# Data for films that contain hafnium: electron affinity, ionisation energy and minimum direct gap

Listed below are the electron affinity, ionisation energy and minimum direct gap of 8 films that contain hafnium. All values were obtained from calculations with r2SCAN in GPAW.

<table>
<tr><th>crystal</th><th>crystal structure</th><th>film</th><th>electron affinity (eV)</th><th>ionisation energy (eV)</th><th>minimum direct gap (eV)</th></tr>
<tr><td>HfSiC2(11-20)</td><td>R3m</td><td>9.8 Å</td><td>2.767</td><td>3.8</td><td>1.166</td></tr>
<tr><td>Y2HfO5(001)</td><td>Cmcm</td><td>5.4 Å</td><td>1.148</td><td>4.2</td><td>3.257</td></tr>
<tr><td>ZrHfSe4(010)</td><td>P2_1/m</td><td>4.0 Å</td><td>4.391</td><td>6.2</td><td>1.854</td></tr>
<tr><td>HfO2(100)</td><td>I4_1/amd</td><td>8.0 Å</td><td>2.213</td><td>7.0</td><td>5.181</td></tr>
<tr><td>HfSiO4(010)</td><td>Cmmm</td><td>9.8 Å</td><td>5.328</td><td>7.0</td><td>1.772</td></tr>
<tr><td>HfNbNO3(100)</td><td>P2_1</td><td>5.0 Å</td><td>4.508</td><td>7.2</td><td>2.922</td></tr>
<tr><td>HfSnO4(010)</td><td>Pnc2</td><td>9.8 Å</td><td>4.965</td><td>7.9</td><td>2.967</td></tr>
<tr><td>HfGeO4(100)</td><td>Cmmm</td><td>6.5 Å</td><td>6.154</td><td>8.4</td><td>2.272</td></tr>
</table>

The electron affinity ranges from 1.148 eV for Y2HfO5(001) to 6.154 eV for HfGeO4(100). For most entries, a higher ionisation energy is accompanied by a larger electron affinity. This does not hold for HfO2(100) and ZrHfSe4(010). The ionisation energy of HfO2(100) is higher (7.0 eV against 6.2 eV), but its electron affinity is smaller (2.213 eV against 4.391 eV).